**Results for crystals of space group R-3c: band gaps**

For 9 crystals of space group R-3c, the band gaps were calculated with r2SCAN using GPAW, and the results are given below. Before these calculations, all structures had been relaxed with PBE. The column for mean atomic mass is derived from the formula alone.

| crystal | band gap (eV) | mean atomic mass (u) |
|---|---|---|
| In2O3 | 1.53 | 56 |
| YScO3 | 4.41 | 36 |
| In2Se3 | 0.00 | 93 |
| Al5Mo | 0.00 | 38 |
| Fe2S3 | 0.00 | 42 |
| Al2O3 | 6.78 | 20 |
| LiOsO3 | 0.00 | 49 |
| Ga2O3 | 2.99 | 37 |
| ScBO3 | 4.72 | 21 |

The series Al2O3 6.78 eV, Ga2O3 2.99 eV, In2O3 1.53 eV changes only one element, down its group, and the band gap decreases each time. Crystals with a higher mean atomic mass mostly have a smaller band gap, though not without exception. Compare In2O3 and Al5Mo: the mean atomic mass is 56 u for In2O3 and 38 u for Al5Mo, yet the band gap of In2O3, 1.53 eV, is larger than that of Al5Mo, 0.00 eV. Averaged over the 6 crystals that contain oxygen, the band gap is 3.41 eV, compared with 0.00 eV for the rest.